# Films that contain rubidium compared by work function, density of states near the Fermi level and net spin moment per atom

The work function, density of states near the Fermi level and net spin moment per atom shown here were calculated for 9 films that contain rubidium with VASP at the PBEsol level.

| crystal | crystal structure | film | work function (eV) | DOS within 0.2 eV of the Fermi level (states/eV per atom) | net moment per atom (μB) |
|---|---|---|---|---|---|
| RbMnSb(100) | P4/nmm | 4.6 Å | 2.09 | 0.564 | 1.3 |
| RbSmTe2(11-20) | R-3m | 4.6 Å | 4.64 | 2.109 | 1.2 |
| RbSmS2(11-20) | R-3m | 6.2 Å | 3.75 | 1.856 | 1.2 |
| RbFe2Bi2(101) | I4/mmm | 3.5 Å | 3.71 | 0.521 | 1.0 |
| RbZrFeAs2(100) | I-4m2 | 4.2 Å | 3.45 | 0.469 | 0.6 |
| RbFeS2(001) | C2/c | 7.2 Å | 4.42 | 0.557 | 0.6 |
| RbFe2As2(101) | I4/mmm | 10.7 Å | 3.96 | 0.817 | 0.5 |
| Rb2OsBr6(111) | Fm-3m | 17.9 Å | 5.05 | 0.579 | 0.2 |
| RbCuBr3(010) | Pbcn | 12.2 Å | 4.94 | 0.376 | 0.2 |

The work function ranges from 2.09 eV for RbMnSb(100) to 5.05 eV for Rb2OsBr6(111). Work function and net spin moment per atom mostly change in opposite directions, with larger work functions going along with smaller net spin moments per atom. Compare RbSmTe2(11-20) and RbZrFeAs2(100). With 4.64 eV, the work function of RbSmTe2(11-20) is larger than the 3.45 eV of RbZrFeAs2(100), yet its net spin moment per atom, 1.2 μB, is larger than 0.6 μB.